**How crystals of two elements compare in bulk modulus, Young's modulus and density**

This table gathers 12 crystals of two elements and gives the bulk modulus, Young's modulus and density of each, as optB86b-vdW predicts them in VASP.

\begin{tabular}{lrrrr}
\hline
crystal & structure & bulk modulus (GPa) & Young's modulus (GPa) & density (g/cm³) \\
\hline
AlP & zinc blende & 85 & 119.02 & 2.33 \\
MgO & wurtzite & 115 & 117.90 & 2.80 \\
ScN & zinc blende & 146 & 118.48 & 3.39 \\
LiZn & Fd-3m & 44 & 67.18 & 4.17 \\
YP & rock salt & 90 & 151.33 & 4.44 \\
InSb & zinc blende & 40 & 48.55 & 5.52 \\
YSb & rock salt & 64 & 93.18 & 5.98 \\
ScGa3 & Cu3Au type & 77 & 100.74 & 6.20 \\
WS2 & P6\_3/mmc & 59 & 103.87 & 7.63 \\
Rh2Sb & antifluorite & 171 & 143.22 & 10.05 \\
ThBi & CsCl type & 80 & 81.09 & 12.21 \\
HfN & rock salt & 283 & 412.81 & 13.89 \\
\hline
\end{tabular}

- Crystals with a higher bulk modulus mostly have a higher Young's modulus as well.
- With a bulk modulus of 80 GPa, ThBi outranks WS2 at 59 GPa. Its Young's modulus, however, comes out lower: 81.09 GPa for ThBi against 103.87 GPa for WS2.
- The highest bulk modulus belongs to HfN (283 GPa) and the lowest to InSb (40 GPa).